## Crystals that contain indium: volume per atom and density

Calculations with UPET 0.3.1 at the PET-OMat-S level furnish the volume per atom and density of the 11 crystals that contain indium collected in the following table. The mean atomic mass is not a result of the calculations but follows directly from the chemical formula. Not all of these crystals need be obtainable in practice, and calculations of this sort cannot settle the matter. Some exist only on paper.

\begin{tabular}{lrrrr}
\hline
crystal & structure & mean atomic mass (u) & volume per atom (Å³) & density (g/cm³) \\
\hline
In3CuAu2Sn6 & P-3m1 & 126 & 27.2 & 7.695 \\
Ga5InSb5N & Pmm2 & 91 & 27.2 & 5.535 \\
In5Cu2 & I4/mmm & 100 & 21.8 & 7.638 \\
ZnInAgTe3 & Cm & 112 & 33.2 & 5.591 \\
Sc3Al3Ga2In3BN12 & P3 & 37 & 12.6 & 4.841 \\
AlGaIn2P4 & P-4m2 & 56 & 23.5 & 3.979 \\
In2Fe3 & R-3m & 79 & 16.1 & 8.206 \\
Li2AlInTe4 & I-4 & 83 & 32.4 & 4.270 \\
AlGaIn2Sb4 & Pm & 102 & 33.2 & 5.090 \\
AlIn3N4 & R3m & 53 & 14.7 & 6.045 \\
ScIn7N8 & C2/m & 60 & 12.9 & 7.740 \\
\hline
\end{tabular}

A larger volume per atom tends to accompany a higher mean atomic mass in this table. The tendency does not hold for AlGaIn2P4 and In2Fe3. Although the volume per atom of AlGaIn2P4 is larger (23.5 Å³ as against 16.1 Å³), its mean atomic mass of 56 u is lower than the 79 u of In2Fe3. Those crystals that contain nitrogen, 4 in number, average 16.9 Å³ in volume per atom, whereas the rest average 26.8 Å³.